The volume per atom and density reported here for 16 crystals of the Cu3Au type are calculated values. I obtained them with TPSS, as implemented in VASP 6.6.1, and list them in the table.

| crystal | volume per atom (Å³) | density (g/cm³) |
|---|---|---|
| AgIr3 | 14.9 | 19.050 |
| Al3Ag | 16.6 | 4.736 |
| ZnPt3 | 14.8 | 18.267 |
| TiCu3 | 13.1 | 7.555 |
| MnNi3 | 11.0 | 8.741 |
| NbRu3 | 14.6 | 11.243 |
| Ag3Ir | 16.2 | 13.185 |
| Al3In | 18.6 | 4.358 |
| ZnCd3 | 19.8 | 8.456 |
| VRh3 | 13.5 | 11.082 |
| Cu3Ag | 12.9 | 9.611 |
| TiIr3 | 14.3 | 18.073 |
| CaSn3 | 26.7 | 6.165 |
| VRu3 | 13.5 | 10.912 |
| ZnHg3 | 21.5 | 12.856 |
| VAu3 | 17.0 | 15.631 |

I find the largest volume per atom for CaSn3 (26.7 Å³) and the smallest volume per atom for MnNi3 (11.0 Å³). The density and the volume per atom show no consistent relation across these crystals. I obtained densities from the relation ρ = 1.6605 × m/V, where m is the mean atomic mass in u, V is the volume per atom in Å³, and ρ is in g/cm³.